## Fermi velocity and density of states near the Fermi level of crystals with the Heusler structure

We calculated the Fermi velocity and density of states near the Fermi level of 20 crystals with the Heusler structure with LDA, using Elk. The results are collected in the table. We did not relax the structures again. They had been relaxed earlier with PBEsol. The column for mean atomic mass came from the formula alone, not from the calculations.

| crystal | mean atomic mass (u) | mean Fermi velocity (×10⁵ m/s) | DOS within 0.2 eV of the Fermi level (states/eV per atom) |
|---|---|---|---|
| Lu2MgAl | 100.31 | 3.9 | 0.59 |
| LiPd2Sn | 84.62 | 8.7 | 0.40 |
| LiGaAg2 | 73.10 | 12.2 | 0.27 |
| YAlAg2 | 82.91 | 6.6 | 0.37 |
| MgZnPd2 | 75.63 | 7.0 | 0.43 |
| LiAl2Pt | 64.00 | 10.0 | 0.24 |
| GaFe2Au | 94.60 | 2.9 | 1.01 |
| LiAl2Ni | 29.90 | 9.4 | 0.25 |
| LiAl2Pd | 41.83 | 10.7 | 0.22 |
| HfAlAu2 | 149.85 | 7.8 | 0.31 |
| LiGa2Ir | 84.65 | 8.0 | 0.40 |
| ZrTiNi2 | 64.12 | 3.1 | 1.31 |
| ZrZnAg2 | 93.09 | 5.8 | 0.36 |
| MgInAg2 | 88.72 | 14.4 | 0.20 |
| LiSnPb2 | 135.01 | 7.9 | 0.57 |
| ScInCu2 | 71.72 | 6.0 | 0.37 |
| AgPd2Ru | 105.44 | 2.3 | 1.21 |
| HfGaAu2 | 160.54 | 8.0 | 0.35 |
| LiAlAg2 | 62.42 | 12.2 | 0.27 |
| HfInAu2 | 171.81 | 7.9 | 0.32 |

The highest Fermi velocity in the table was found for MgInAg2, at 14.4 ×10⁵ m/s. The lowest Fermi velocity was that of AgPd2Ru, at 2.3 ×10⁵ m/s. The Fermi velocity and the density of states near the Fermi level mostly moved in opposite directions: where the Fermi velocity was higher, the density of states near the Fermi level was usually lower. An exception to this was found in LiSnPb2 compared with ZrZnAg2: 7.9 ×10⁵ m/s against 5.8 ×10⁵ m/s for the Fermi velocity, which is higher for LiSnPb2, but 0.57 states/eV per atom against 0.36 states/eV per atom for the density of states near the Fermi level, which is higher for LiSnPb2. In the series LiAl2Ni 9.4 ×10⁵ m/s, LiAl2Pd 10.7 ×10⁵ m/s, LiAl2Pt 10.0 ×10⁵ m/s, where one element moved down its group, the Fermi velocity did not change in one direction throughout. Averaged over the 8 crystals that contain lithium, the Fermi velocity was 9.9 ×10⁵ m/s. For the remaining crystals the mean was 6.3 ×10⁵ m/s.